Crystals of space group P-6m2 that contain oxygen: band gap and volume per atom

The table lists band gap and volume per atom for 6 crystals of space group P-6m2 that contain oxygen, calculated at the LDA level with Quantum ESPRESSO.

| crystal | band gap (eV) | volume per atom (Å³) |
|---|---|---|
| MgZnO2 | 1.319 | 10.8 |
| Ga2CO | 0.000 | 11.3 |
| Al2CO | 1.841 | 10.3 |
| Sc2CO | 0.000 | 13.3 |
| In2CO | 0.000 | 14.8 |
| ScGa2InO6 | 2.003 | 10.9 |

- Among these crystals, In2CO shows the largest volume per atom and Al2CO the smallest, with 14.8 Å³ and 10.3 Å³.
- Where the band gap is larger, the volume per atom is usually smaller.
- Counter to this, the volume per atom of ScGa2InO6 (10.9 Å³) is larger than that of MgZnO2 (10.8 Å³), although ScGa2InO6 has the larger band gap (2.003 eV against 1.319 eV).
- The volume per atom grows monotonically down the group (Al2CO 10.3 Å³, Ga2CO 11.3 Å³, In2CO 14.8 Å³).